Calculated substitution energy and distance to the site's neighbours of point defects in crystals that contain niobium

We calculated the substitution energy and distance to the site's neighbours of 12 point defects in crystals that contain niobium using PET-MAD-S 1.6 as implemented in UPET 0.3.1, and the results are collected in the following table.

| crystal | crystal structure | defect | substitution energy (eV) | mean distance to neighbours (Å) |
|---|---|---|---|---|
| Ti2Nb2CN3 | I4/mmm | Ta-doped, cell of 32 atoms | −0.1 | 2.1571 |
| Nb2C | Pnma | N-doped, cell of 24 atoms | −1.2 | 2.1848 |
| TaNb4N5 | P-6m2 | Mo-doped, cell of 40 atoms | 1.8 | 2.2109 |
| Ta2Nb3N5 | P-6m2 | Ti-doped, cell of 40 atoms | −1.2 | 2.2235 |
| Nb2GaC | P6_3/mmc | P-doped, cell of 32 atoms | 1.2 | 2.3478 |
| TiNb2MoN4 | P-6m2 | Bi-doped, cell of 32 atoms | 5.8 | 2.3778 |
| Hf3NbC4 | R-3m | P-doped, cell of 32 atoms | 0.6 | 2.4541 |
| Nb2Cd3P4 | P-43m | Ag-doped, cell of 36 atoms | 0.1 | 2.4672 |
| NbW2S6 | – | Cl-doped, sheet, cell of 45 atoms | −0.1 | 2.5147 |
| NbAl12 | Im-3 | Ga-doped, cell of 26 atoms | 0.0 | 2.8587 |
| Nb | bcc | Ti-doped, cell of 32 atoms | 0.0 | 2.8890 |
| NbSiAs | P4/nmm | Bi-doped, cell of 24 atoms | 1.6 | 2.9504 |

Among the crystals in the table, Bi-doped NbSiAs has the largest distance to the site's neighbours (2.9504 Å), whereas Ta-doped Ti2Nb2CN3 has the smallest (2.1571 Å). The data do not reveal a clear dependence of the distance to the site's neighbours on the substitution energy. Averaged over the 4 crystals that contain nitrogen, the distance to the site's neighbours is 2.2423 Å, compared with 2.5833 Å for the others.

The defects are neutral. Their energies refer to the exchange of atoms with the pure elements.